### Computed density, effective electron mass, mean nearest-neighbour distance and formation energy of crystals that contain lithium

Listed are 14 crystals that contain lithium with their density, effective electron mass, mean nearest-neighbour distance and formation energy, all calculated with PBEsol as implemented in SIESTA.

| crystal | structure | density (g/cm³) | electron mass (mₑ) | mean nearest-neighbour distance (Å) | formation energy (eV/atom) |
|---|---|---|---|---|---|
| Li2MgTa2O7 | I4/mmm | 6.145 | 0.42 | 2.02 | −2.697 |
| NaLiNb2O6 | R3 | 4.541 | 1.13 | 1.97 | −2.640 |
| LiTlGeF6 | F-43m | 5.056 | 1.94 | 2.00 | −2.439 |
| CsRbLi4Br6 | C2/m | 3.608 | 0.35 | 2.75 | −1.880 |
| Li6SbAsO8 | P2 | 4.142 | 0.58 | 1.96 | −1.873 |
| LiInO2 | R-3m | 5.758 | 0.31 | 2.22 | −1.839 |
| Li4H3ClO3 | P2_1/m | 1.585 | 0.57 | 1.46 | −1.701 |
| Li6CdBr8 | Fm-3m | 3.999 | 0.35 | 2.74 | −1.610 |
| NaLi3AgBr2Cl3 | Imm2 | 3.429 | 0.41 | 2.65 | −1.559 |
| Li2SnS2O | P1 | 3.272 | 0.39 | 2.12 | −1.280 |
| Li2Ga2TeSe3 | Fmm2 | 4.377 | 0.14 | 2.49 | −0.797 |
| Li4MgP2 | R-3m | 1.415 | 0.16 | 2.48 | −0.531 |
| Li4CdP2 | R-3m | 2.517 | 0.44 | 2.49 | −0.491 |
| Na4LiH5 | I4/mmm | 1.351 | 0.55 | 2.24 | −0.297 |

The mean nearest-neighbour distance ranges from 1.46 Å for Li4H3ClO3 to 2.75 Å for CsRbLi4Br6. In general, the effective electron mass is smaller where the mean nearest-neighbour distance is larger. NaLi3AgBr2Cl3 and LiInO2 go against this tendency: NaLi3AgBr2Cl3 has the larger mean nearest-neighbour distance (2.65 Å against 2.22 Å), yet its effective electron mass is larger (0.41 mₑ against 0.31 mₑ). Similar mean nearest-neighbour distances (1.97 Å for NaLiNb2O6, 2.00 Å for LiTlGeF6) come here with clearly different effective electron masses, 1.13 mₑ and 1.94 mₑ.